**Listing of density, band gap and volume per atom for crystals that contain oxygen**

We calculate density, band gap and volume per atom for 8 crystals that contain oxygen with rVV10, using Quantum ESPRESSO 7.5, and list them below.

| crystal | structure | density (g/cm³) | band gap (eV) | volume per atom (Å³) |
|---|---|---|---|---|
| CsO2 | I4/mmm | 4.05 | 0.000 | 22.555 |
| CuSnO2 | P4mm | 5.67 | 0.000 | 15.692 |
| KTaO3 | cubic perovskite | 6.83 | 2.161 | 13.032 |
| SnO2 | Pa-3 | 7.18 | 0.397 | 11.611 |
| Pb4S3O | Pm | 7.39 | 0.188 | 26.428 |
| ZnWO4 | P2/c | 7.60 | 2.784 | 11.412 |
| HfSnO4 | Cmmm | 7.77 | 2.017 | 12.861 |
| PbO | P4/nmm | 9.01 | 1.185 | 20.569 |

Across the table, band gaps and volumes per atom mostly move in opposite directions. Not every pair follows the rule. The band gap of KTaO3 is larger than that of SnO2, 2.161 eV against 0.397 eV, yet its volume per atom, 13.032 Å³, is larger than that of SnO2, 11.611 Å³.